For 7 point defects in crystals that contain antimony, I calculated the distance to the site's neighbours and change in volume per atom with r2SCAN, using VASP 6.6.1. The values are collected below.

| crystal | crystal structure | defect | mean distance to neighbours (Å) | change in volume (%) |
|---|---|---|---|---|
| MgSnSb2 | R3m | 14.3% Cu | 2.53 | −2.32 |
| TaNb5Sb6 | Cm | 5.56% Si | 2.66 | −1.12 |
| Al2InSbAs2 | P3m1 | 11.1% Se | 2.66 | −0.83 |
| In3SbP2 | P3m1 | Sn-doped, cell of 24 atoms | 2.76 | −0.26 |
| Li3SbS3 | R-3 | Si-doped, cell of 28 atoms | 2.15 | 0.39 |
| Ga2InBi2Sb | P3m1 | Ge-doped, cell of 24 atoms | 2.81 | 0.97 |
| CsSbP2O8 | P-3 | 12.5% N | 1.58 | 2.99 |

CsSbP2O8 with 12.5% N shows the smallest distance to the site's neighbours (1.58 Å), and Ge-doped Ga2InBi2Sb the largest (2.81 Å). Comparing the distance to the site's neighbours with the change in volume per atom across the table, no consistent relation emerges. For the 3 crystals that contain indium, the distance to the site's neighbours averages 2.74 Å. The remaining crystals average 2.23 Å.